Table of maximum gap near the Fermi level, distance to the site's neighbours, substitution energy and change in volume per atom for point defects in crystals that contain phosphorus

Calculated values of maximum gap near the Fermi level, distance to the site's neighbours, substitution energy and change in volume per atom are given for 6 point defects in crystals that contain phosphorus. All calculations were carried out in the unnamed plane-wave code at the r2SCAN+D4 level.

| crystal | crystal structure | defect | max. gap near the Fermi level (eV) | mean distance to neighbours (Å) | substitution energy (eV) | change in volume (%) |
|---|---|---|---|---|---|---|
| Al4SbAs2P | P-42m | Se-doped, cell of 64 atoms | 0.97 | 2.57 | 0.52 | 0.265 |
| AlGaInP3 | P3m1 | Cd-doped, +1% biaxial strain in the (0001) plane, cell of 24 atoms | 1.29 | 2.52 | 1.16 | 0.405 |
| CdP2 | Pna2_1 | Au-doped, cell of 24 atoms | 1.48 | 2.47 | 1.03 | −1.702 |
| AlInP2 | P-4m2 | Ga-doped, cell of 32 atoms | 1.90 | 2.38 | 0.50 | −0.050 |
| Cu3PSe4 | Pmn2_1 | S-doped, cell of 32 atoms | 0.44 | 2.23 | −0.37 | −1.059 |
| B3PC6N2 | P1 | S-doped, cell of 48 atoms | 1.76 | 1.83 | 4.46 | 3.193 |

When the crystals are compared in pairs, the one with the larger change in volume per atom usually also has the higher substitution energy. Compare Ga-doped AlInP2 and Au-doped CdP2: the change in volume per atom is larger for Ga-doped AlInP2 (−0.050 % against −1.702 %), whereas the substitution energy of Ga-doped AlInP2 is lower (0.50 eV against 1.03 eV). This does not follow the tendency.